## Calculated maximum atomic spin moment, mean nearest-neighbour distance and density of crystals of space group P-3m1

Calculations with PBEsol in GPAW give the maximum atomic spin moment, mean nearest-neighbour distance and density of the 15 crystals of space group P-3m1 listed here.

| crystal | max. spin moment of an atom (μB) | mean nearest-neighbour distance (Å) | density (g/cm³) |
|---|---|---|---|
| Fe3Co2Pd | 2.76 | 2.431 | 9.1 |
| AlCo | 1.82 | 2.487 | 5.6 |
| VFeAs2 | 1.39 | 2.408 | 7.4 |
| CrAgS2 | 2.69 | 2.476 | 5.6 |
| LiCrS2 | 2.69 | 2.438 | 3.3 |
| Co5AuSn6 | 0.84 | 2.529 | 9.6 |
| Ba2VSiS6 | 0.98 | 2.512 | 4.3 |
| Cs2HfVBr6 | 1.64 | 2.843 | 5.4 |
| CoNi2O3 | 2.25 | 2.063 | 7.0 |
| VCrSe2 | 2.82 | 2.550 | 6.5 |
| ScMn2Sb2 | 3.25 | 2.654 | 6.3 |
| Ti2VFe3 | 0.36 | 2.481 | 7.2 |
| Fe8Ni3Pt | 2.62 | 2.501 | 9.7 |
| Al3Co | 0.50 | 2.520 | 4.1 |
| CrNiTe2 | 2.62 | 2.657 | 8.1 |

The maximum atomic spin moment ranges from 0.36 μB for Ti2VFe3 to 3.25 μB for ScMn2Sb2. There is no obvious connection here between the maximum atomic spin moment and the density. Taking the 4 crystals that contain chromium as a group, their mean maximum atomic spin moment is 2.71 μB. The remaining crystals average 1.67 μB.